Crystals of space group I-4m2 that contain nitrogen: calculated elastic constant C44 and lattice parameter a

For 11 crystals of space group I-4m2 that contain nitrogen, the table reports elastic constant C44 and lattice parameter a as obtained from calculations with SevenNet-l3i5. These calculations were carried out in SevenNet 0.13.0.

| crystal | C44 (GPa) | a (Å) |
|---|---|---|
| YSc2InN4 | 105.9 | 4.693 |
| ZrHf2TiN4 | 99.6 | 4.504 |
| Zr2HfNbN4 | 79.0 | 4.553 |
| Hf2TiNbN4 | 76.3 | 4.457 |
| ZrHf2NbN4 | 73.9 | 4.535 |
| ZrHf2TaN4 | 68.5 | 4.527 |
| Ta2Mo2CN | 64.3 | 4.291 |
| YSc2Ga2N5 | 61.7 | 3.423 |
| Hf2NbAlN4 | 50.1 | 4.444 |
| GaCu2IN2 | 22.4 | 3.859 |
| ScCu2IN2 | 19.6 | 4.036 |

Crystals with a higher elastic constant C44 tend to have a larger lattice parameter a. A counterexample is found in ZrHf2TiN4 and ZrHf2NbN4. With 99.6 GPa against 73.9 GPa, ZrHf2TiN4 has the higher elastic constant C44. With 4.504 Å against 4.535 Å, its lattice parameter a is still smaller than that of ZrHf2NbN4. The elastic constant C44 ranges from 19.6 GPa for ScCu2IN2 to 105.9 GPa for YSc2InN4.